# Crystals of space group C2/c that contain oxygen, with calculated band gap and volume per atom

Listed here are 10 crystals of space group C2/c that contain oxygen together with their band gap and volume per atom. The values were computed with r2SCAN+rVV10 in the unnamed plane-wave code.

| crystal | band gap (eV) | volume per atom (Å³) |
|---|---|---|
| CaMgSi2O6 | 5.96 | 10.867 |
| CaCdSi2O6 | 4.27 | 12.034 |
| SbO2 | 2.88 | 12.661 |
| ZnMoO4 | 2.96 | 11.680 |
| FeC5O5 | 3.83 | 14.719 |
| CaZnSi2O6 | 4.95 | 10.966 |
| LiMn2O3 | 0.00 | 9.581 |
| Li2TaNbO6 | 4.15 | 11.733 |
| ZnWO4 | 3.53 | 11.775 |
| YTaO4 | 4.64 | 12.140 |

No clear connection between the band gap and the volume per atom is apparent in these data. The volume per atom ranges from 9.581 Å³ for LiMn2O3 to 14.719 Å³ for FeC5O5.